For 6 crystals of space group P4/nmm that contain nickel I calculated the lattice parameter a, density of states near the Fermi level, density and formation energy with r2SCAN+rVV10, running the calculations in the unnamed code. The table lists the results.

| crystal | a (Å) | DOS within 0.2 eV of the Fermi level (states/eV per atom) | density (g/cm³) | formation energy (eV/atom) |
|---|---|---|---|---|
| NiRuGe | 3.5621 | 0.528 | 9.89 | −0.144 |
| NiIrGe | 3.5873 | 0.881 | 13.75 | −0.147 |
| Ta2Ni3 | 3.1326 | 0.433 | 13.41 | −0.284 |
| NiPtGe | 3.6253 | 0.141 | 13.45 | −0.382 |
| NiPdGe | 3.5931 | 0.159 | 9.86 | −0.455 |
| ZrNiGe2 | 3.7844 | 0.606 | 7.66 | −0.621 |

In this table ZrNiGe2 reaches the largest lattice parameter a, 3.7844 Å, while Ta2Ni3 has the smallest lattice parameter a, 3.1326 Å. On the whole, a higher formation energy goes with a smaller lattice parameter a in this table. NiRuGe has a higher formation energy than Ta2Ni3 (−0.144 eV/atom against −0.284 eV/atom), yet its lattice parameter a is larger (3.5621 Å against 3.1326 Å).